In the table that follows, 7 crystals of space group Fm-3m that contain oxygen are listed together with their density and lattice parameter a, as calculated with SevenNet-l3i5 in SevenNet. The mean atomic mass is included for comparison. It is obtained from the formula rather than from the calculations.

\begin{tabular}{lrrr}
\hline
crystal & density (g/cm³) & a (Å) & mean atomic mass (u) \\
\hline
CaAsO3 & 4.522 & 7.8236 & 32.60 \\
GeAsO3 & 5.521 & 7.7777 & 39.11 \\
Sr2PrSbO6 & 5.570 & 8.6028 & 53.39 \\
Y2TiCoO6 & 5.675 & 7.6371 & 38.06 \\
Ba2CoMoO6 & 6.319 & 8.2052 & 52.55 \\
Ba2TaInO6 & 7.473 & 8.3981 & 66.64 \\
TaPb2SbO6 & 8.836 & 8.4865 & 81.31 \\
\hline
\end{tabular}

At one end of the range lies Sr2PrSbO6, with a lattice parameter a of 8.6028 Å, and at the other end lies Y2TiCoO6, with a lattice parameter a of 7.6371 Å. The lattice parameter a tends to be larger where the mean atomic mass is higher. Comparison of GeAsO3 with CaAsO3 shows a departure from this pattern. The mean atomic mass of GeAsO3 is higher (39.11 u compared with 32.60 u), whereas its lattice parameter a is smaller (7.7777 Å compared with 7.8236 Å).